Crystals that contain arsenic: density and volume per atom

So far, 14 crystals that contain arsenic have been calculated with PBE in VASP, and their density and volume per atom are listed in the table. Only the mean atomic mass does not come from the calculations, since it follows directly from the formula.

<table>
<tr><th>crystal</th><th>structure</th><th>density (g/cm³)</th><th>volume per atom (Å³)</th><th>mean atomic mass (u)</th></tr>
<tr><td>Ga2As2Te</td><td>P4/mmm</td><td>6.2</td><td>22.39</td><td>83.4</td></tr>
<tr><td>Sb2As2C</td><td>Immm</td><td>6.0</td><td>22.54</td><td>81.1</td></tr>
<tr><td>AlAs5</td><td>F-43m</td><td>5.6</td><td>20.00</td><td>66.9</td></tr>
<tr><td>As3Se2</td><td>R-3c</td><td>5.3</td><td>23.87</td><td>76.5</td></tr>
<tr><td>Ga2BAs3</td><td>I-4m2</td><td>5.1</td><td>20.19</td><td>62.5</td></tr>
<tr><td>Sb2As2C</td><td>P6_3/mmc</td><td>4.7</td><td>28.67</td><td>81.1</td></tr>
<tr><td>SiAs3</td><td>F-43m</td><td>4.7</td><td>22.38</td><td>63.2</td></tr>
<tr><td>AlAs2</td><td>Fmmm</td><td>4.6</td><td>21.30</td><td>58.9</td></tr>
<tr><td>MgGa3As3</td><td>Pmmm</td><td>4.5</td><td>23.89</td><td>65.5</td></tr>
<tr><td>Al2GaAs3</td><td>P1</td><td>4.1</td><td>23.60</td><td>58.1</td></tr>
<tr><td>SiAs5</td><td>P-43m</td><td>3.9</td><td>28.23</td><td>67.1</td></tr>
<tr><td>Si3As</td><td>P6_3/mmc</td><td>3.8</td><td>17.56</td><td>39.8</td></tr>
<tr><td>Ca3As</td><td>P6_3/mmc</td><td>2.8</td><td>28.92</td><td>48.8</td></tr>
<tr><td>Al5As</td><td>P-62m</td><td>2.5</td><td>23.10</td><td>35.0</td></tr>
</table>

Crystals with a higher mean atomic mass mostly have a higher density as well, though not in every case. Against this trend, SiAs5 has a higher mean atomic mass than Ga2BAs3 (67.1 u and 62.5 u), but its density of 3.9 g/cm³ is lower than the 5.1 g/cm³ of Ga2BAs3. Despite heavier atoms, SiAs5 is less dense than Ga2BAs3. Each atom of SiAs5 occupies 28.23 Å³, each of Ga2BAs3 only 20.19 Å³, and with density being mean atomic mass over volume per atom, this explains the result. Sb2As2C (P6_3/mmc) and AlAs5 also go against the tendency. Although the mean atomic mass of Sb2As2C (P6_3/mmc) is higher (81.1 u against 66.9 u), its density of 4.7 g/cm³ is lower than the 5.6 g/cm³ found for AlAs5. The lower density of Sb2As2C (P6_3/mmc) compared with AlAs5 comes from the volume per atom, 28.67 Å³ against 20.00 Å³. That outweighs the heavier atoms of Sb2As2C (P6_3/mmc), since density is mean atomic mass divided by volume per atom. Ranked by density, Ga2As2Te stands at the top with 6.2 g/cm³ and Al5As at the bottom with 2.5 g/cm³. Although AlAs5 and SiAs5 have nearly the same mean atomic mass (66.9 u and 67.1 u), their densities differ clearly, at 5.6 g/cm³ and 3.9 g/cm³.